### Surface energy and minimum direct gap: values for films that contain lithium

This table collects calculated surface energy and minimum direct gap for 11 films that contain lithium. All values come from PBEsol calculations carried out in VASP.

| crystal | crystal structure | film | surface energy (J/m²) | minimum direct gap (eV) |
|---|---|---|---|---|
| Li2HfO3(010) | C2/c | 13.4 Å | 2.7 | 3.1 |
| LiNbO3(001) | C2/c | 9.8 Å | 2.3 | 2.8 |
| LiH(110) | rock salt | 18.3 Å | 0.8 | 2.7 |
| Li2Te(311) | antifluorite | 11.8 Å | 0.6 | 2.2 |
| RbLiS(100) | P4/nmm | 8.7 Å | 0.4 | 2.3 |
| Li2AlAuAs2(11-20) | R3m | 8.5 Å | 0.4 | 0.9 |
| RbLiSe(100) | P4/nmm | 11.4 Å | 0.4 | 2.1 |
| LiInAsCl(11-20) | R3m | 4.2 Å | 0.4 | 2.2 |
| Li3Bi(0001) | P6_3/mmc | 16.9 Å | 0.4 | 0.9 |
| LiTaO3(100) | Cmcm | 6.6 Å | 0.1 | 4.3 |
| NaLiCl2(110) | P4/mmm | 10.7 Å | 0.1 | 5.3 |

The surface energy and the minimum direct gap show no clear relation in this table.